Crystals of space group Cmcm that contain oxygen: computed band gaps

Using GPAW 26.7.0 with PBE0@PBE, the band gaps were calculated for 10 crystals of space group Cmcm that contain oxygen, and the table below gives the values. Prior to the calculations reported here, each structure was relaxed with PBEsol. No calculation is needed for the mean atomic mass, which is given by the formula.

| crystal | mean atomic mass (u) | band gap (eV) |
|---|---|---|
| Li4SiO4 | 13 | 8.0 |
| NaHO | 13 | 5.6 |
| MgSO4 | 20 | 8.5 |
| Li4PbO4 | 33 | 3.7 |
| SrO2 | 40 | 5.3 |
| MgSn2O5 | 43 | 4.3 |
| Zr3N2O3 | 44 | 5.1 |
| KAgO2 | 45 | 3.5 |
| CsAgO | 86 | 3.4 |
| Pb2O3 | 92 | 2.4 |

- Of all the entries, MgSO4 reaches the largest band gap and Pb2O3 the smallest band gap, at 8.5 eV and 2.4 eV respectively.
- In most cases, a crystal with a higher mean atomic mass has a smaller band gap.
- Zr3N2O3 and Li4PbO4 run against this tendency: the mean atomic mass of Zr3N2O3 is higher (44 u against 33 u), yet its band gap is larger (5.1 eV against 3.7 eV).